Calculated with PET-OMAD-S in UPET, the substitution energy, distance to the site's neighbours and change in volume per atom of 8 point defects in crystals that contain cadmium are summarized in the following table.

| crystal | crystal structure | defect | substitution energy (eV) | mean distance to neighbours (Å) | change in volume (%) |
|---|---|---|---|---|---|
| Cd2PCl | R3m | S-doped, +2.4% biaxial strain in the (0001) plane, cell of 28 atoms | 0.171 | 2.565 | 0.7 |
| CdSe | wurtzite | Re-doped, cell of 36 atoms | 4.753 | 2.406 | -0.7 |
| CdP2 | Pna2_1 | Tl-doped, cell of 24 atoms | 0.951 | 2.648 | 1.1 |
| ZnCdSeS | P3m1 | Cl-doped, cell of 36 atoms | -0.273 | 2.653 | -0.2 |
| CdS | rock salt | In-doped, cell of 32 atoms | -0.179 | 2.654 | 0.2 |
| CdZnS2 | P-4m2 | Al-doped, cell of 32 atoms | -0.536 | 2.292 | -1.0 |
| Cd6Se5S | Cm | Br-doped, cell of 36 atoms | -0.027 | 2.866 | 1.2 |
| Zn3CdSe4 | P-43m | Mg-doped, cell of 32 atoms | -1.290 | 2.544 | -0.5 |

With few exceptions, the change in volume per atom is larger where the distance to the site's neighbours is larger. Exceptions do occur. Cl-doped ZnCdSeS has a larger distance to the site's neighbours than S-doped Cd2PCl (2.653 Å against 2.565 Å), yet its change in volume per atom is smaller (-0.2 % against 0.7 %). For Tl-doped CdP2 and In-doped CdS, the distance to the site's neighbours is nearly identical (2.648 Å, 2.654 Å), while the change in volume per atom differs clearly (1.1 %, 0.2 %). Among the crystals listed, the largest distance to the site's neighbours is found for Br-doped Cd6Se5S, at 2.866 Å, while Al-doped CdZnS2 has the smallest, at 2.292 Å. For the neutral defects studied, energies are given relative to the pure elements, with which atoms are exchanged.